# Computed band gaps of crystals of two elements

This table holds band gaps of 10 crystals of two elements. None of it is measured. I calculated everything with PBE+SOC in GPAW. All structures had been relaxed with PBEsol first. The mean atomic mass column comes straight from the formula.

| crystal | band gap (eV) | mean atomic mass (u) |
|---|---|---|
| InCu5 (P-6m2) | 0.000 | 72.1 |
| CdS (zinc blende) | 1.110 | 72.2 |
| WGe2 (I4/mmm) | 0.000 | 109.7 |
| ZnTe (wurtzite) | 1.034 | 96.5 |
| PdIr2 (I4/mmm) | 0.000 | 163.6 |
| TiSi2 (Immm) | 0.000 | 34.7 |
| WO3 (P6/mmm) | 0.525 | 58.0 |
| Si5Ge (Imm2) | 0.520 | 35.5 |
| Hf2Cu (I4/mmm) | 0.000 | 140.2 |
| SnO2 (P4_2/nmc) | 0.993 | 50.2 |

Compare InCu5 and CdS: mean atomic mass 72.1 u and 72.2 u, nearly equal. Band gap 0.000 eV and 1.110 eV, clearly apart. I find no clear relation between the mean atomic mass and the band gap in this table.